# Maximum atomic spin moment and density of states near the Fermi level across crystals that contain oxygen

Below are the maximum atomic spin moment and density of states near the Fermi level of 10 crystals that contain oxygen. None of these numbers are measured. They come from PBE calculations done in CP2K. For the structures themselves, a relaxation with PBEsol was done first, and these calculations start from it. The average atomic mass is just a consequence of the composition, so it is not an output of the calculations.

```
crystal           structure  max. spin moment of an atom (μB)  DOS within 0.2 eV of the Fermi level (states/eV per atom)  mean atomic mass (u)
Ce2BiO2              I4/mmm                             1.028                                                      0.206                 104.2
La2HfNiO6            P4/mmm                             0.619                                                      0.155                  61.1
Cr2AuBiO6              Pmm2                             2.169                                                      0.319                  60.6
La2ZrNiO6            P4/mmm                             0.945                                                      0.181                  52.4
Sr2CuWO6              Fm-3m                             0.674                                                      0.210                  51.9
LaMnO3     cubic perovskite                             3.531                                                      0.214                  48.4
BaTi3O6                 R32                             1.144                                                      0.520                  37.7
YTiO3                  R-3c                             0.963                                                      0.338                  37.0
CrNiO3                  R3c                             0.000                                                      1.189                  31.7
TiOF                   R-3m                             1.129                                                      0.696                  27.6
```

In most cases, a crystal whose density of states near the Fermi level is higher has a mean atomic mass that is lower. Cr2AuBiO6 goes against this. Its density of states near the Fermi level is higher than that of Sr2CuWO6 (0.319 states/eV per atom against 0.210 states/eV per atom), yet its mean atomic mass is higher (60.6 u against 51.9 u). With densities of states near the Fermi level of 0.206 states/eV per atom and 0.210 states/eV per atom, Ce2BiO2 and Sr2CuWO6 are very close in density of states near the Fermi level. Their mean atomic masses, 104.2 u and 51.9 u, are not.